Calculated values of band gap and effective hole mass for crystals that contain phosphorus

In the table that follows, 7 crystals that contain phosphorus are listed together with their band gap and effective hole mass. These values were not measured but calculated, with WC in GPAW. The atomic positions and cells had been relaxed with r2SCAN before the present calculations were made.

```
crystal   structure  band gap (eV)  hole mass (mₑ)
Al4As3P        Pmm2          1.193           0.277
Al5AsP4          Cm          1.362           0.363
MgSiAsP  I2_12_12_1          1.149           0.282
Ga3InP4        P3m1          0.827           0.250
Ga5AsP4          Cm          1.382           0.208
Sr2ZnP2      I4/mmm          0.458           0.427
Al6GaP7          Cm          1.465           0.323
```

The largest band gap in the table was that of Al6GaP7, 1.465 eV, and the smallest was that of Sr2ZnP2, 0.458 eV. Between the band gap and the effective hole mass, no clear relation could be made out for these crystals.

Splitting the table into the 3 crystals that contain aluminium and the rest gave mean values of the band gap of 1.340 eV and 0.954 eV, respectively. The crystals Al5AsP4 and Ga5AsP4 had nearly the same band gap, 1.362 eV and 1.382 eV, but clearly different values of the effective hole mass: 0.363 mₑ and 0.208 mₑ.